### A table of mean nearest-neighbour distance, band gap and density for crystals that contain zinc

This table summarizes mean nearest-neighbour distance, band gap and density of 11 crystals that contain zinc, as computed at the vdW-DF-cx level with SIESTA 5.4.2. Mean atomic masses follow directly from the chemical formulae and were not computed.

| crystal | structure | mean nearest-neighbour distance (Å) | mean atomic mass (u) | band gap (eV) | density (g/cm³) |
|---|---|---|---|---|---|
| ZnS | NiAs type | 2.53 | 48.72 | 0.561 | 5.000 |
| CdZnS2 | P-4m2 | 2.41 | 60.48 | 1.567 | 4.565 |
| Zn2Si2As3P | C2 | 2.35 | 55.33 | 1.223 | 4.297 |
| Na2ZnO2 | P2_1/c | 2.10 | 28.67 | 1.603 | 3.556 |
| MgZnSeS | R3m | 2.41 | 50.18 | 2.006 | 3.569 |
| Mg3ZnO4 | Pm-3m | 2.13 | 25.29 | 2.268 | 4.322 |
| Mg2ZnCdSe4 | Cm | 2.55 | 67.79 | 1.504 | 4.222 |
| Mg5Zn2S7 | Immm | 2.59 | 34.05 | 0.995 | 3.215 |
| ZnPbS2 | P-6m2 | 2.49 | 84.17 | 0.649 | 5.127 |
| ZnSnSeS | R3m | 2.52 | 73.78 | 0.536 | 4.393 |
| ZnAg | R-3m | 2.77 | 86.62 | 0.000 | 9.214 |

In general, mean nearest-neighbour distance falls as band gap rises in this set. For Mg2ZnCdSe4 and ZnPbS2, the trend is reversed: 1.504 eV against 0.649 eV in band gap, but 2.55 Å against 2.49 Å in mean nearest-neighbour distance, so the mean nearest-neighbour distance of Mg2ZnCdSe4 is larger.